We calculated the distance to the site's neighbours and change in volume per atom of 12 point defects in crystals that contain chromium with SevenNet-l3i5, using SevenNet. The values are collected below.

```json
[
  {"crystal": "ThCr4Al8", "crystal structure": "I4/mmm", "defect": "25% Co", "mean distance to neighbours (Å)": 2.614, "change in volume (%)": -1.40},
  {"crystal": "Cr5Te8", "crystal structure": "P-3m1", "defect": "20% V", "mean distance to neighbours (Å)": 2.809, "change in volume (%)": -1.02},
  {"crystal": "Cr3P", "crystal structure": "I-4", "defect": "8.33% Co", "mean distance to neighbours (Å)": 2.653, "change in volume (%)": -0.59},
  {"crystal": "LaCrSb3", "crystal structure": "Pbcm", "defect": "25% V", "mean distance to neighbours (Å)": 2.805, "change in volume (%)": 0.05},
  {"crystal": "CsCrS2", "crystal structure": "R-3m", "defect": "P-doped, cell of 28 atoms", "mean distance to neighbours (Å)": 2.407, "change in volume (%)": 0.14},
  {"crystal": "MgCr2S4", "crystal structure": "spinel", "defect": "25% Pd", "mean distance to neighbours (Å)": 2.434, "change in volume (%)": 0.70},
  {"crystal": "CrS2", "crystal structure": "Pa-3", "defect": "6.25% Cl", "mean distance to neighbours (Å)": 2.538, "change in volume (%)": 1.24},
  {"crystal": "CrMoB4", "crystal structure": "R-3m", "defect": "4.17% P", "mean distance to neighbours (Å)": 1.848, "change in volume (%)": 1.59},
  {"crystal": "Nb3CrMoN5", "crystal structure": "P3m1", "defect": "5% S", "mean distance to neighbours (Å)": 2.360, "change in volume (%)": 1.60},
  {"crystal": "Cr2CdSe4", "crystal structure": "spinel", "defect": "25% Ti", "mean distance to neighbours (Å)": 2.609, "change in volume (%)": 1.77},
  {"crystal": "CrMo3N4", "crystal structure": "P-3m1", "defect": "In-doped, cell of 32 atoms", "mean distance to neighbours (Å)": 2.257, "change in volume (%)": 2.14},
  {"crystal": "CaCrF4", "crystal structure": "I4/mcm", "defect": "Cl-doped, cell of 24 atoms", "mean distance to neighbours (Å)": 2.311, "change in volume (%)": 5.01}
]
```

Crystals with a larger distance to the site's neighbours mostly have a smaller change in volume per atom. The tendency does not hold for Cr2CdSe4 with 25% Ti and P-doped CsCrS2. With a distance to the site's neighbours of 2.609 Å against 2.407 Å, Cr2CdSe4 with 25% Ti still has a change in volume per atom of 1.77 %, which is larger than the 0.14 % of P-doped CsCrS2. The distance to the site's neighbours hardly separates ThCr4Al8 with 25% Co (2.614 Å) from Cr2CdSe4 with 25% Ti (2.609 Å). The change in volume per atom does, at -1.40 % against 1.77 %.